### Crystals of two elements: density of states near the Fermi level and Fermi velocity

Below are the density of states near the Fermi level and Fermi velocity of 10 crystals of two elements, as calculated using LDA in FLEUR MaX-R8.1. Structural relaxation was carried out separately, with PBE, prior to these calculations. Mean atomic mass is included for reference. It is set by the formula and is not a calculated quantity.

```
crystal             mean atomic mass (u)  DOS within 0.2 eV of the Fermi level (states/eV per atom)  mean Fermi velocity (×10⁵ m/s)
Ti2Si (R-3m)                        41.3                                                       0.55                           2.115
TiAs (zinc blende)                  61.4                                                       1.13                           2.535
CoRu (CsCl type)                    80.0                                                       1.90                           2.905
PdPt2 (P-3m1)                      165.5                                                       1.90                           3.377
CuO (rock salt)                     39.8                                                       0.75                           4.613
NiCu3 (Cu3Au type)                  62.3                                                       0.55                           4.629
ScSb (rock salt)                    83.4                                                       0.19                           6.510
NiSi2 (fluorite)                    38.3                                                       0.30                           7.026
CuSn (NiAs type)                    91.1                                                       0.33                          11.045
Al2In (CdI2 type)                   56.3                                                       0.42                          12.934
```

Broadly, Fermi velocity and density of states near the Fermi level move in opposite directions: where the Fermi velocity is higher, the density of states near the Fermi level is usually lower. PdPt2 and Ti2Si are an exception: the Fermi velocity of PdPt2 is higher (3.377 ×10⁵ m/s against 2.115 ×10⁵ m/s), but its density of states near the Fermi level of 1.90 states/eV per atom is higher than that of Ti2Si (0.55 states/eV per atom).